# Calculated elastic constant C33 and shear modulus of crystals that contain nickel

The table lists the elastic constant C33 and shear modulus of 8 crystals that contain nickel, all calculated with MACE-MPA-0 in MACE.

```
crystal   structure  C33 (GPa)  shear modulus (GPa)
Ni6Sn2P       P-62m      139.7                 25.9
Ni2AuSn      P4/mmm      151.8                 43.3
Ni2SeS        P-6m2      193.7                 11.8
AlNiCu2        P3m1      264.2                 52.4
MnNiPt         P3m1      276.9                 64.5
Nb3Ni4       I4/mmm      279.7                 56.8
FeNi3Pt4      P-4m2      315.7                 81.6
NiRh2         P-3m1      434.5                120.6
```

The shear modulus ranges from 11.8 GPa for Ni2SeS to 120.6 GPa for NiRh2. Taken over the whole table, a higher shear modulus is mostly found together with a higher elastic constant C33. An exception is Ni2SeS against Ni6Sn2P: Ni2SeS has the higher elastic constant C33 of the two (193.7 GPa against 139.7 GPa), yet its shear modulus of 11.8 GPa is lower than that of Ni6Sn2P (25.9 GPa).